Crystals of space group Cmcm that contain boron: calculated density and volume per atom

For 10 crystals of space group Cmcm that contain boron, the table gives the density and volume per atom. These values come from calculations with PET-OMat-S, carried out in UPET 0.3.1. The column for mean atomic mass is determined by the formula alone, not by the calculations.

| crystal | mean atomic mass (u) | density (g/cm³) | volume per atom (Å³) |
|---|---|---|---|
| ScB2P3 | 26.6 | 3.091 | 14.3 |
| V2B3 | 26.9 | 5.342 | 8.3 |
| MnB | 32.9 | 6.562 | 8.3 |
| B2SbP3 | 39.4 | 3.318 | 19.7 |
| Y3ReB7 | 48.1 | 6.723 | 11.9 |
| NbB | 51.9 | 7.438 | 11.6 |
| MoB | 53.4 | 8.537 | 10.4 |
| Mo3B | 74.7 | 9.367 | 13.2 |
| WB | 97.3 | 15.386 | 10.5 |
| Re3B | 142.4 | 18.780 | 12.6 |

In this set, the density does not follow the volume per atom in any recognisable way. Density is the mean atomic mass divided by the volume per atom. With the mass in u and the volume in Å³, multiplying by 1.6605 gives the density in g/cm³. By volume per atom alone, MoB (10.4 Å³) and WB (10.5 Å³) are hard to tell apart. Their densities, 8.537 g/cm³ and 15.386 g/cm³, are clearly different.